Below are static permittivity and electronic permittivity of 9 crystals that contain fluorine. All values were calculated with r2SCAN+D3(BJ)-ATM in the unnamed plane-wave code.

```
crystal                    static relative permittivity  electronic relative permittivity
Ba2CuO2F (R-3m)                                   10.97                             3.520
LiF (rock salt)                                    8.14                             1.998
CsMgF3 (cubic perovskite)                          6.88                             2.380
SrF2 (fluorite)                                    6.50                             2.164
KMgF3 (cubic perovskite)                           6.00                             2.030
Cs2SnF6 (Fm-3m)                                    5.45                             2.060
KF (rock salt)                                     5.26                             1.944
Cs2SiF6 (Fm-3m)                                    4.70                             1.984
NaF (rock salt)                                    4.55                             1.828
```

A higher electronic permittivity is mostly found in crystals whose static permittivity is higher. Compare LiF and SrF2: the static permittivity is higher for LiF (8.14, against 6.50), but the electronic permittivity is lower (1.998, against 2.164). Going down the group gives no steady trend in the electronic permittivity: LiF 1.998, NaF 1.828, KF 1.944.